Calculated band gap and Young's modulus of 7 crystals that contain fluorine (rev-vdW-DF2, CP2K 2026.2).

| crystal | structure | band gap (eV) | Young's modulus (GPa) |
|---|---|---|---|
| CsF | rock salt | 5.24 | 30.6 |
| NaF | rock salt | 6.32 | 77.2 |
| KF | rock salt | 6.04 | 47.4 |
| CsRbNaScF6 | P4/nmm | 6.97 | 62.9 |
| Na2HF | P4/mmm | 3.48 | 64.0 |
| RbF | rock salt | 5.52 | 38.4 |
| Na4HF3 | Pm-3m | 5.30 | 70.8 |

Here the Young's modulus says little about the band gap. At 77.2 GPa, the Young's modulus of NaF is the highest Young's modulus in the table. At 30.6 GPa, that of CsF is the lowest Young's modulus.